Here 13 crystals of two elements are set side by side by their density of states near the Fermi level, mean nearest-neighbour distance and minimum optical phonon frequency. Every value was computed with HISS using the unnamed plane-wave code.

| crystal | DOS within 0.2 eV of the Fermi level (states/eV per atom) | mean nearest-neighbour distance (Å) | min. optical phonon at Γ (cm⁻¹) |
|---|---|---|---|
| NbSe (NiAs type) | 0.561 | 2.62 | 142.62 |
| AgPt3 (Cu3Au type) | 0.633 | 2.79 | 128.66 |
| TaSi2 (Fddd) | 0.165 | 2.51 | 160.25 |
| NbTe (NiAs type) | 0.561 | 2.78 | 120.45 |
| FeNi3 (Cu3Au type) | 0.144 | 2.51 | 218.34 |
| Zr3In (I4/mmm) | 0.620 | 3.08 | 122.24 |
| PtMo (Pmma) | 0.330 | 2.70 | 104.83 |
| CoGe2 (fluorite) | 0.345 | 2.39 | 188.76 |
| NbAu3 (P4/mmm) | 0.436 | 2.89 | 69.81 |
| AuSn (NiAs type) | 0.301 | 2.83 | 52.41 |
| TiCu (P4/nmm) | 0.421 | 2.58 | 190.27 |
| TiSi (NiAs type) | 0.378 | 2.64 | 178.07 |
| Au5Sn (R32) | 0.201 | 2.93 | 40.00 |

The minimum optical phonon frequency spans a range from 40.00 cm⁻¹ for Au5Sn up to 218.34 cm⁻¹ for FeNi3. The minimum optical phonon frequency and the mean nearest-neighbour distance tend to pull in opposite directions: where the minimum optical phonon frequency is higher, the mean nearest-neighbour distance is usually smaller. Not every crystal follows suit. Although Zr3In exceeds AuSn in minimum optical phonon frequency, with 122.24 cm⁻¹ against 52.41 cm⁻¹, its mean nearest-neighbour distance of 3.08 Å is larger than that of AuSn, which is 2.83 Å. Another counterexample comes from AgPt3 and PtMo. Although AgPt3 has a higher minimum optical phonon frequency (128.66 cm⁻¹ versus 104.83 cm⁻¹), its mean nearest-neighbour distance is larger than that of PtMo, at 2.79 Å against 2.70 Å.